## Table of band gaps for crystals that contain indium

Listed below are 7 crystals that contain indium. Their band gaps were calculated in VASP with r2SCAN. The structures used had been relaxed with PBEsol. The mean atomic mass is not calculated but taken from the formula.

| crystal | structure | mean atomic mass (u) | band gap (eV) |
|---|---|---|---|
| Mg2AlIn3O8 | R-3m | 39.15 | 2.81 |
| AlIn2As3 | P3m1 | 80.23 | 0.66 |
| Ga2In3As2P3 | R3m | 72.67 | 0.49 |
| NaZr2InO6 | P4/mmm | 41.63 | 0.23 |
| InAs | wurtzite | 94.87 | 0.18 |
| In2Ag2Bi | Cm | 130.87 | 0.00 |
| In3Cu3Bi2N2 | P4mm | 98.11 | 0.00 |

On the whole, the higher the mean atomic mass, the smaller the band gap. For AlIn2As3 the mean atomic mass is higher than for NaZr2InO6 (80.23 u, 41.63 u), but the band gap is larger (0.66 eV, 0.23 eV).